This table gives computed formation energy, density and volume per atom for 6 crystals of space group I4/mmm. The calculations used PBE as implemented in Quantum ESPRESSO 7.5.

```
crystal      formation energy (eV/atom)  density (g/cm³)  volume per atom (Å³)
Au5Pd3                           -0.080            16.04                16.871
Fe12Pt2SiGe                      -0.130             9.80                12.290
RuSi2                            -0.227             6.56                13.270
CoNi4Si10                        -0.376             4.80                13.261
Co3Ni2Si10                       -0.450             4.91                12.959
Hf2TaC3                          -0.901            13.17                12.061
```

Among these crystals, the formation energy is highest for Au5Pd3 (-0.080 eV/atom). It is lowest for Hf2TaC3 (-0.901 eV/atom). A larger volume per atom usually goes with a higher formation energy in this set. Compare CoNi4Si10 with Fe12Pt2SiGe. The volume per atom is larger for CoNi4Si10 (13.261 Å³ against 12.290 Å³). The formation energy is lower for CoNi4Si10 (-0.376 eV/atom against -0.130 eV/atom).

Calculations with PBE typically give slightly too large volumes. This makes the densities slightly too low.